We calculated the maximum gap near the Fermi level and maximum atomic spin moment of 10 point defects in crystals that contain rubidium with r2SCAN in VASP. The results are collected in the table below. Before these calculations, the structures had been relaxed with PBE, which is a different method.

\begin{tabular}{lrrrr}
\hline
crystal & crystal structure & defect & max. gap near the Fermi level (eV) & max. spin moment of an atom (μB) \\
\hline
RbNaHI & P4mm & 12.5\% Te & 3.550 & 0.4 \\
Rb2CaSnCl6 & R3 & Rb vacancy (site 1 of 2), cell of 29 atoms & 3.249 & 0.3 \\
CsRbCl2O6 & R3m & Cl vacancy (site 2 of 2), cell of 29 atoms & 2.623 & 0.4 \\
Rb2S & antifluorite & Rb vacancy, cell of 23 atoms & 2.383 & 0.1 \\
CsRbTeBr6 & F-43m & Rb vacancy, cell of 35 atoms & 2.224 & 0.0 \\
Rb2PtS2 & Immm & Pt vacancy, cell of 34 atoms & 1.426 & 0.2 \\
Rb3Mn2Cl7 & I4/mmm & Mn interstitial, cell of 25 atoms & 1.381 & 4.5 \\
Rb2MnS2 & Ibam & 25\% Ba & 1.144 & 4.0 \\
RbVCl3 & P6\_3/mmc & 16.7\% S & 0.341 & 2.3 \\
Cs2Rb2PCl & R-3m & Se-doped, cell of 24 atoms & 0.281 & 0.1 \\
\hline
\end{tabular}

For these crystals, the maximum atomic spin moment and the maximum gap near the Fermi level are not related in any obvious way.